## Calculated maximum atomic spin moment and distance to the site's neighbours of point defects in crystals that contain gallium

I calculated the maximum atomic spin moment and distance to the site's neighbours of 12 point defects in crystals that contain gallium with HSE06, using the unnamed plane-wave code, and collect the results in the table below.

| crystal | crystal structure | defect | max. spin moment of an atom (μB) | mean distance to neighbours (Å) |
|---|---|---|---|---|
| MgGa2SiN4 | I-42m | Cd-doped, cell of 40 atoms | 0.15 | 2.17 |
| Ga2TeSe2 | I4_1md | Ge-doped, cell of 40 atoms | 0.21 | 2.61 |
| InGaZnO4 | R3m | Li-doped, cell of 49 atoms | 0.37 | 2.02 |
| Ga2Te3 | I4_1md | Sb-doped, cell of 30 atoms | 0.38 | 2.64 |
| Ga2S3 | P6_1 | As-doped, cell of 30 atoms | 0.39 | 2.43 |
| ZnGa2S4 | P-42m | As-doped, cell of 28 atoms | 0.42 | 2.42 |
| GaCuSe2 | I-42d | 10% Pt | 0.51 | 2.49 |
| NbGaO4 | C2/m | 25% Zn | 0.74 | 2.13 |
| Ga2O3 | C2/m | Be-doped, cell of 40 atoms | 0.81 | 1.69 |
| GaSb | zinc blende | 3.7% Ta | 1.19 | 2.73 |
| GaN | wurtzite | V-doped, cell of 48 atoms | 1.61 | 1.98 |
| GaFe2AgTe4 | I-42m | Rh-doped, cell of 32 atoms | 3.60 | 2.65 |

Knowing the maximum atomic spin moment of a crystal here gives no clear indication of its distance to the site's neighbours. The calculated distance to the site's neighbours is smallest for Be-doped Ga2O3, with 1.69 Å, and largest for GaSb with 3.7% Ta, with 2.73 Å. The 3 crystals that contain oxygen have a mean distance to the site's neighbours of 1.95 Å, compared with 2.46 Å for the remaining ones.